Each row of the table is one of 17 crystals that contain silicon. The columns hold effective hole mass and minimum direct gap. These were obtained from calculations with PBEsol in Quantum ESPRESSO.

\begin{tabular}{lrr}
\hline
crystal & hole mass (mₑ) & minimum direct gap (eV) \\
\hline
Si3N4 (P31c) & 1.4 & 4.6 \\
HfSiO4 (P2) & 2.3 & 4.8 \\
SiGe2CN4O2 (P1) & 1.6 & 3.9 \\
ScInSiGeO7 (P1) & 2.1 & 3.3 \\
ScTiInSiO7 (P1) & 1.7 & 3.5 \\
Si3SnO8 (P3m1) & 2.1 & 3.2 \\
HfSiGeSnO8 (I-4m2) & 2.4 & 2.9 \\
Zr2TiSiO8 (Cmm2) & 2.3 & 2.2 \\
Zn4Si2GeSnN8 (P1) & 0.6 & 1.9 \\
Si3Ge3N8 (Cc) & 1.4 & 3.4 \\
Si3Ge3N8 (P3) & 1.4 & 3.3 \\
TiSiO4 (Cmmm) & 1.8 & 1.1 \\
Zr2SiGeO8 (I-4) & 1.5 & 4.2 \\
Ti2SiGeO8 (I-4m2) & 2.0 & 2.8 \\
SiC (P-6m2) & 0.5 & 2.7 \\
Si2C3 (I-4m2) & 0.6 & 1.4 \\
Li2TiSiO5 (P4/nmm) & 1.5 & 3.7 \\
\hline
\end{tabular}

No clear tendency links the minimum direct gap to the effective hole mass in these data. The largest effective hole mass in the table is that of HfSiGeSnO8, 2.4 mₑ. The smallest is that of SiC, 0.5 mₑ. The 11 crystals that contain oxygen have a mean effective hole mass of 1.9 mₑ. The other crystals have a mean effective hole mass of 1.0 mₑ.